### Lithium interstitials: maximum shift of a host atom and maximum gap near the Fermi level

The table below lists the maximum shift of a host atom and maximum gap near the Fermi level of 11 lithium interstitials, all calculated with r2SCAN+D3(BJ)-ATM in the unnamed plane-wave code.

| crystal | crystal structure | defect | max. shift of a host atom (Å) | max. gap near the Fermi level (eV) |
|---|---|---|---|---|
| MoS2 | P6_3/mmc | Li interstitial, cell of 25 atoms | 0.092 | 0.97 |
| GaInCu2O4 | Pmma | Li interstitial, cell of 33 atoms | 0.516 | 0.57 |
| MgVO2 | C2/m | Li interstitial, cell of 33 atoms | 0.233 | 0.84 |
| Ga3AsP2 | Cm | Li interstitial, cell of 37 atoms | 0.069 | 1.71 |
| AlIn3P4 | P-43m | Li interstitial, cell of 33 atoms | 0.076 | 1.77 |
| ScInSiGeO7 | P1 | Li interstitial, cell of 34 atoms | 0.563 | 3.68 |
| GaCuSiSe4 | I-4 | Li interstitial, cell of 36 atoms | 0.173 | 1.88 |
| AgCl | rock salt | Li interstitial, cell of 33 atoms | 0.790 | 1.22 |
| Na3ClO | Pm-3m | Li interstitial, cell of 41 atoms | 0.478 | 2.61 |
| ZnS | wurtzite | Li interstitial, cell of 37 atoms | 0.140 | 2.80 |
| ThHf2O6 | P-31m | Li interstitial, cell of 28 atoms | 0.198 | 5.09 |

Of all the crystals in the table, the Li interstitial in AgCl has the largest maximum shift of a host atom, at 0.790 Å, and the Li interstitial in Ga3AsP2 has the smallest, at 0.069 Å. Among these crystals, no consistent link between the maximum shift of a host atom and the maximum gap near the Fermi level stands out.